What follows is a table of 18 crystals with the wurtzite structure with their lattice parameter c, shear modulus and longitudinal speed of sound. None of the values is measured. All were calculated at the LDA level using SIESTA.

| crystal | c (Å) | shear modulus (GPa) | longitudinal speed of sound (km/s) |
|---|---|---|---|
| AgI | 7.40 | 5 | 2.84 |
| CdTe | 7.46 | 14 | 3.28 |
| HgS | 6.52 | 17 | 3.63 |
| MgTe | 7.37 | 12 | 3.79 |
| InAs | 7.02 | 27 | 4.13 |
| AgH | 5.01 | 28 | 4.19 |
| CdO | 5.54 | 15 | 4.30 |
| CdS | 6.62 | 17 | 4.42 |
| HfN | 5.52 | 38 | 4.78 |
| GaAs | 6.55 | 44 | 4.95 |
| SiSn | 6.94 | 38 | 5.03 |
| GaP | 6.30 | 54 | 6.15 |
| MgS | 6.38 | 17 | 6.24 |
| NbN | 5.97 | 47 | 6.74 |
| GaN | 5.16 | 111 | 7.45 |
| AlN | 4.95 | 125 | 10.53 |
| BP | 5.27 | 162 | 11.38 |
| BN | 4.19 | 411 | 16.40 |

On the whole, crystals with a higher longitudinal speed of sound also have a higher shear modulus, though the pattern is not without exceptions. The tendency does not always hold. For MgS the longitudinal speed of sound is 6.24 km/s, for HfN it is 4.78 km/s. The shear modulus of MgS is 17 GPa, which is lower than the 38 GPa of HfN. Consider the series BN 16.40 km/s, AlN 10.53 km/s, GaN 7.45 km/s. Only one element changes, moving down its group, and each step brings a smaller value of the longitudinal speed of sound.